## Calculated volume per atom, Young's modulus and density of crystals of three elements

Listed below are 10 crystals of three elements with their volume per atom, Young's modulus and density, as computed with PET-OMAD-S in UPET.

<table>
<tr><th>crystal</th><th>structure</th><th>volume per atom (Å³)</th><th>Young's modulus (GPa)</th><th>density (g/cm³)</th></tr>
<tr><td>NaNbO2</td><td>P6_3/mmc</td><td>10.870</td><td>230</td><td>5.65</td></tr>
<tr><td>MgCdO2</td><td>Pmmn</td><td>11.254</td><td>178</td><td>6.22</td></tr>
<tr><td>CuSbN2</td><td>I-42d</td><td>13.137</td><td>96</td><td>6.74</td></tr>
<tr><td>Zn2PbN2</td><td>P-3m1</td><td>13.627</td><td>132</td><td>8.92</td></tr>
<tr><td>Ta3VSi4</td><td>Pmm2</td><td>14.943</td><td>180</td><td>9.81</td></tr>
<tr><td>HfAlPd2</td><td>P4/mmm</td><td>15.700</td><td>118</td><td>11.06</td></tr>
<tr><td>Ge4SeS7</td><td>R3m</td><td>19.143</td><td>90</td><td>4.29</td></tr>
<tr><td>Si8Sn3C</td><td>Cm</td><td>20.958</td><td>109</td><td>3.91</td></tr>
<tr><td>Si2Ge3Sn</td><td>Imm2</td><td>23.358</td><td>87</td><td>4.65</td></tr>
<tr><td>NaCdP</td><td>P6_3mc</td><td>25.016</td><td>47</td><td>3.68</td></tr>
</table>

NaNbO2 has the highest Young's modulus in the table, 230 GPa. The lowest value, 47 GPa, belongs to NaCdP. The Young's modulus tends to fall as the volume per atom rises across the table. Although Ta3VSi4 has a larger volume per atom than CuSbN2 (14.943 Å³ and 13.137 Å³), its Young's modulus of 180 GPa is higher than the 96 GPa of CuSbN2.